Data for crystals of space group P4/mmm that contain ruthenium: basal-plane product of resistivity and mean free path, maximum zone-centre phonon frequency without LO shift and density of states near the Fermi level

The table below lists the basal-plane product of resistivity and mean free path, maximum zone-centre phonon frequency without LO shift and density of states near the Fermi level of 10 crystals of space group P4/mmm that contain ruthenium, as I calculated them with PBEsol in the unnamed plane-wave code.

| crystal | basal-plane product of resistivity and mean free path (×10⁻¹⁶ Ω m²) | max. phonon at Γ, no LO shift (cm⁻¹) | DOS within 0.2 eV of the Fermi level (states/eV per atom) |
|---|---|---|---|
| Ta3AlRu2 | 9.63 | 290 | 0.7 |
| TaNb2Ru3 | 7.38 | 213 | 1.0 |
| AlRu3W2 | 5.52 | 338 | 0.8 |
| Ru3WSi2 | 8.52 | 418 | 0.4 |
| TiAl2Ru3 | 7.43 | 344 | 0.7 |
| NbCo2Ru | 6.89 | 240 | 1.0 |
| Cu2AgRu | 13.95 | 241 | 0.6 |
| Co2RuMo | 10.22 | 238 | 0.8 |
| Ta3Ru2W | 10.78 | 203 | 0.6 |
| AgRu3 | 4.09 | 207 | 1.3 |

No crystal here has a basal-plane product of resistivity and mean free path above that of Cu2AgRu (13.95 ×10⁻¹⁶ Ω m²) or below that of AgRu3 (4.09 ×10⁻¹⁶ Ω m²). The basal-plane product of resistivity and mean free path and the density of states near the Fermi level tend to move in opposite directions, with some exceptions. The tendency does not hold for TaNb2Ru3 and AlRu3W2. The basal-plane product of resistivity and mean free path of TaNb2Ru3 is larger (7.38 ×10⁻¹⁶ Ω m² against 5.52 ×10⁻¹⁶ Ω m²), but its density of states near the Fermi level (1.0 states/eV per atom) is higher than that of AlRu3W2 (0.8 states/eV per atom).